# Calculated density, volume per atom and formation energy of crystals of space group P-6m2 that contain nitrogen

Here we look at 8 crystals of space group P-6m2 that contain nitrogen. For each one, the density, volume per atom and formation energy were calculated with PBEsol, using GPAW.

```
crystal    density (g/cm³)  volume per atom (Å³)  formation energy (eV/atom)
Zr5HfN6               8.52                  11.7                      −1.910
ZnSnN2                6.92                  12.7                       0.175
HfNb5N6               9.55                  10.5                      −1.424
ZrNb5N6               8.38                  10.6                      −1.436
HfW5N6               15.97                  10.2                      −0.354
TiNb5N6               8.09                  10.2                      −1.435
La2TiMoN4             7.88                  12.6                      −1.133
HfVN2                10.72                  10.0                      −1.372
```

There is no clear link between the volume per atom and the formation energy among these crystals. The highest formation energy in this table is that of ZnSnN2, 0.175 eV/atom, while the lowest is that of Zr5HfN6, −1.910 eV/atom.